**The mean nearest-neighbour distance and formation energy of crystals that contain titanium**

The table below lists the mean nearest-neighbour distance and formation energy of 19 crystals that contain titanium, all calculated with optB86b-vdW in VASP 6.6.1.

| crystal | structure | mean nearest-neighbour distance (Å) | formation energy (eV/atom) |
|---|---|---|---|
| Ti2Cu3Ag | P3m1 | 2.657 | 0.101 |
| Ti3W5 | Im-3m | 2.734 | -0.005 |
| Ti4Cr2AlSn | R-3m | 2.652 | -0.170 |
| SrTi2Si2 | P-3m1 | 2.700 | -0.205 |
| Ti3Co3Si2Pb | P-62m | 2.387 | -0.477 |
| HfTiSi4 | F222 | 2.590 | -0.517 |
| Ti3MoSi8 | C222 | 2.524 | -0.536 |
| Ti3Co3Si2Sn | P-62m | 2.394 | -0.620 |
| TiNbAlC | P-3m1 | 2.329 | -0.661 |
| Ti2NbMoC4 | P2/m | 2.170 | -0.667 |
| HfTi3Si2Ge2 | Pm | 2.560 | -0.676 |
| TiSn3S8 | R-3m | 2.515 | -0.737 |
| TiSnSe3S | Cm | 2.552 | -0.762 |
| ZrTiSn2S8 | C2/m | 2.502 | -1.010 |
| TiSi2GeN4O2 | P1 | 1.713 | -1.479 |
| HfTi2MoN4 | Pmm2 | 2.145 | -1.544 |
| HfTi2TaN4 | Pmm2 | 2.161 | -1.720 |
| PbTiO3 | cubic perovskite | 2.131 | -2.551 |
| Ca2TiSnO6 | Pmm2 | 2.024 | -2.843 |

There is a tendency, rather than a strict rule, for a larger mean nearest-neighbour distance to accompany a higher formation energy. The trend does not hold for HfTi3Si2Ge2 and Ti3Co3Si2Pb. Although the mean nearest-neighbour distance of HfTi3Si2Ge2 is larger (2.560 Å against 2.387 Å), its formation energy of -0.676 eV/atom is lower than the -0.477 eV/atom of Ti3Co3Si2Pb.

A further exception is TiSnSe3S, which has a larger mean nearest-neighbour distance than Ti3Co3Si2Sn (2.552 Å compared with 2.394 Å) but a lower formation energy (-0.762 eV/atom compared with -0.620 eV/atom). If we separate out the 3 crystals that contain oxygen, their mean formation energy comes to -2.291 eV/atom, compared with -0.638 eV/atom for the rest.